For 6 crystals that contain nitrogen, the band gap, volume per atom and minimum optical phonon frequency were calculated with PBE using the unnamed plane-wave code, and the results are collected in the table below.

```
crystal         band gap (eV)  volume per atom (Å³)  min. optical phonon at Γ (cm⁻¹)
GaIn2N3 (Imm2)          0.000                14.522                            104.7
Zr2HfN3 (P2/m)          0.000                12.009                            107.0
AlGaPN (P3m1)           0.000                15.689                             75.8
Ti6AlN7 (C2/m)          0.000                 9.448                            194.1
AlGa2N3 (R3)            2.405                11.385                            152.9
Al3BN4 (P-43m)          3.366                 9.392                            332.8
```

The minimum optical phonon frequency ranges from 75.8 cm⁻¹ for AlGaPN to 332.8 cm⁻¹ for Al3BN4. The minimum optical phonon frequency and the volume per atom place the crystals in exactly opposite orders. The 3 crystals that contain gallium have a mean minimum optical phonon frequency of 111.1 cm⁻¹, compared with 211.3 cm⁻¹ for the rest.